Calculated mean nearest-neighbour distance and density of crystals of three elements

For 11 crystals of three elements, the table gives the mean nearest-neighbour distance and density as calculated with PET-OMat-S+D3(BJ) in UPET 0.3.1. Unlike the other columns, the mean atomic mass is taken from the formula, not from the calculations.

| crystal | structure | mean nearest-neighbour distance (Å) | mean atomic mass (u) | density (g/cm³) |
|---|---|---|---|---|
| CdH6C2 | P2_1/c | 1.21 | 16 | 2.57 |
| Y2Si2O7 | P2_1/c | 1.75 | 31 | 4.03 |
| VAl3O6 | R3 | 1.88 | 23 | 4.17 |
| Ge3SnO8 | C2/m | 1.92 | 39 | 6.27 |
| MgZn2O3 | P3m1 | 1.98 | 34 | 4.66 |
| HfTiCl8 | P2 | 2.32 | 51 | 3.24 |
| ScCuS2 | P3m1 | 2.32 | 43 | 4.08 |
| LiInS2 | I-42d | 2.41 | 46 | 3.49 |
| Ga6Se5S | Cm | 2.44 | 70 | 4.88 |
| AlAuSe2 | Pmn2_1 | 2.45 | 95 | 6.83 |
| Al2SbAs | R3m | 2.51 | 63 | 4.02 |

On the whole, a higher mean atomic mass goes with a larger mean nearest-neighbour distance. Compare Y2Si2O7 and VAl3O6: the first has the higher mean atomic mass, 31 u against 23 u, but its mean nearest-neighbour distance is smaller, 1.75 Å against 1.88 Å. No crystal here exceeds Al2SbAs in mean nearest-neighbour distance, and none falls below CdH6C2.